What the table holds is the change in volume per atom and substitution energy of 10 point defects in crystals that contain cobalt, and every value comes from a SevenNet-0 calculation run in SevenNet.

```
crystal,crystal structure,defect,change in volume (%),substitution energy (eV)
FeCo,CsCl type,"Sn-doped, cell of 32 atoms",2.96,0.94
MnGaCo2,Heusler,"Cd-doped, cell of 32 atoms",1.94,2.18
Co9S8,Fm-3m,"Ga-doped, cell of 34 atoms",1.60,1.12
CoNi3Si8,Cmmm,"Ru-doped, cell of 24 atoms",1.44,-0.17
V3Co,Pm-3n,"Nb-doped, cell of 32 atoms",1.34,0.60
Fe9Co7,Pm-3m,"Zn-doped, cell of 32 atoms",1.00,0.21
HfCoNiSi2,C2/m,"Ge-doped, cell of 30 atoms",0.77,0.74
Al3CoAg2,P3m1,"Ge-doped, cell of 24 atoms",0.71,0.19
CoSn2,I4/mcm,"Ni-doped, cell of 24 atoms",0.27,-0.20
Fe2CoGe,F-43m,"Ni-doped, cell of 32 atoms",0.19,0.01
```

Broadly, crystals with a higher substitution energy also have a larger change in volume per atom, though not every pair follows this. One exception is Ge-doped HfCoNiSi2 against Ru-doped CoNi3Si8: Ge-doped HfCoNiSi2 has the higher substitution energy (0.74 eV against −0.17 eV), yet its change in volume per atom is smaller, 0.77 % against 1.44 %. If we look down the substitution energy column, Cd-doped MnGaCo2 has the highest substitution energy, 2.18 eV, while Ni-doped CoSn2 has the lowest substitution energy, −0.20 eV. Here we treat the defects as neutral, and the energies assume atoms are exchanged with the pure elements.